The table below lists the change in volume per atom and distance to the site's neighbours of 12 point defects in crystals that contain tin, all calculated with r2SCAN in GPAW.

```
crystal	crystal structure	defect	change in volume (%)	mean distance to neighbours (Å)
SiGe4Sn3	P3m1	25% Sb	7.164	2.6447
SnSiO4	Cmmm	Sb-doped, cell of 24 atoms	1.858	2.0705
KSnAs	P6_3mc	Bi-doped, cell of 24 atoms	1.782	2.7999
Zr2Sn2Se3S5	Cm	Cl-doped, cell of 24 atoms	1.571	2.7980
Rb2SnBr6	Fm-3m	Pb-doped, cell of 36 atoms	0.811	2.7085
ZnSnAs2	I-42d	6.25% S	0.293	2.5463
Si4Ge7Sn	P3m1	25% P	-0.132	2.4917
Si7Sn9	Cm	11.1% Ga	-2.615	2.4877
Si2Ge3Sn	Pmn2_1	B-doped, cell of 24 atoms	-3.550	2.1431
Pt2Sn3	P6_3/mmc	16.7% Ga	-3.562	2.9660
Cs2SnCl6	Fm-3m	25% Ba	-3.934	3.5449
Si5Sn3	Pm	10% B	-5.354	2.2406
```

In this table, the distance to the site's neighbours shows no clear dependence on the change in volume per atom. For B-doped Si2Ge3Sn and Pt2Sn3 with 16.7% Ga the change in volume per atom is nearly the same, −3.550 % and −3.562 %, whereas the distance to the site's neighbours differs clearly: 2.1431 Å for B-doped Si2Ge3Sn and 2.9660 Å for Pt2Sn3 with 16.7% Ga.